# Crystals of space group I4_1/amd that contain oxygen: band gap and mean nearest-neighbour distance

We list below the band gap and mean nearest-neighbour distance of 7 crystals of space group I4_1/amd that contain oxygen. None of these numbers is measured: all come from revTPSS calculations run in VASP 6.6.1.

| crystal | band gap (eV) | mean nearest-neighbour distance (Å) |
|---|---|---|
| ThSiO4 | 5.2 | 1.7702 |
| SnO2 | 1.7 | 2.0731 |
| TiO2 | 2.1 | 1.9524 |
| HfO2 | 4.5 | 2.0604 |
| ZrO2 | 4.0 | 2.0810 |
| HfSiO4 | 5.5 | 1.7149 |
| HfGeO4 | 4.3 | 1.8143 |

The band gap ranges from 1.7 eV for SnO2 up to 5.5 eV for HfSiO4. The mean nearest-neighbour distance and the band gap tend to move in opposite directions: crystals with a larger mean nearest-neighbour distance usually have a smaller band gap. HfO2 and TiO2 go against this. Although HfO2 has the larger mean nearest-neighbour distance of the two (2.0604 Å and 1.9524 Å), its band gap of 4.5 eV is larger than the 2.1 eV of TiO2.